This table holds calculated outward shift of the neighbours and defect formation energy for 13 point defects in crystals that contain germanium. The method is LDA, and the program is VASP.

```
crystal    crystal structure                                                               defect  mean outward shift of neighbours (Å)  defect formation energy (eV)
Si3Ge3N8                 P-6                                  Si-on-Ge antisite, cell of 28 atoms                                  -0.1                          -2.5
SiGe3                   P3m1                    Si-on-Ge antisite (site 3 of 9), cell of 36 atoms                                   0.0                          -0.1
Ge2Sn                   P3m1                    Ge-on-Sn antisite (site 2 of 2), cell of 24 atoms                                  -0.1                           0.1
SiGe2Pb                 P3m1                          Pb vacancy (next to 4 Ge), cell of 31 atoms                                  -0.7                           0.6
PbGeO3      cubic perovskite                                  Ge-on-Pb antisite, cell of 40 atoms                                   0.0                           0.7
NbGe2                 P6_222                                  Ge-on-Nb antisite, cell of 27 atoms                                   0.1                           2.3
Ge3N4                 P6_3/m                            N vacancy (site 2 of 2), cell of 27 atoms                                  -0.1                           2.7
Si2GeSn                 Pmm2  Sn vacancy, +2% biaxial strain in the (001) plane, cell of 31 atoms                                  -0.4                           2.9
Si14GeSn               P-42m                           Si vacancy (site 3 of 5), cell of 31 atoms                                  -0.4                           3.1
Si5GeN8                   Pm                            N vacancy (site 2 of 8), cell of 27 atoms                                  -0.1                           4.9
Si9Ge3N16                 P1                          N vacancy (site 14 of 16), cell of 27 atoms                                  -0.1                           5.9
Si2GeN4                   Pm                           Ge vacancy (site 2 of 2), cell of 27 atoms                                   0.0                           9.7
Ge2SiN4               P2_1/m                                         Si vacancy, cell of 27 atoms                                   0.1                          12.4
```

Between the defect formation energy and the outward shift of the neighbours there is no clear pattern here. Split the table: 6 crystals contain nitrogen. Their mean defect formation energy is 5.5 eV, against 1.4 eV for the rest.

Neutral defects only, with atoms exchanged with the pure elements.